The values in the table below are the substitution energy and distance to the site's neighbours of 11 tellurium-doped crystals, calculated with PET-OMat-S using UPET 0.3.1.

```
crystal   crystal structure                                                             defect  substitution energy (eV)  mean distance to neighbours (Å)
Pt3Se4S2                  –                                  Te-doped, sheet, cell of 27 atoms                      0.11                             2.66
Ge2PBr                    –                                  Te-doped, sheet, cell of 32 atoms                      0.92                             2.69
GaAlAs2               I-4m2                                         Te-doped, cell of 32 atoms                      0.44                             2.71
Ti3Se4               P6_3/m                                         Te-doped, cell of 28 atoms                      0.81                             2.76
Nb3Se4               P6_3/m                                         Te-doped, cell of 42 atoms                      1.07                             2.83
GaIn4As5                R3m                                         Te-doped, cell of 40 atoms                     -0.20                             2.86
TiSn3S8                R-3m                                         Te-doped, cell of 24 atoms                      0.61                             2.91
Cd3As2             P4_2/nmc                                         Te-doped, cell of 40 atoms                     -0.43                             2.92
MgSe            zinc blende                                         Te-doped, cell of 54 atoms                      3.81                             2.97
Na3BrO                Pm-3m                                         Te-doped, cell of 40 atoms                      1.79                             3.22
Sr2AsF               P4/mmm  Te-doped, −3% biaxial strain in the (001) plane, cell of 32 atoms                     -0.14                             3.36
```

As far as this table goes, the distance to the site's neighbours shows no clear dependence on the substitution energy. Among the crystals that contain arsenic, of which there are 4, the mean substitution energy comes to -0.08 eV. The other crystals have a mean of 1.30 eV. All defects here are neutral, with energies given for atoms exchanged with the pure elements.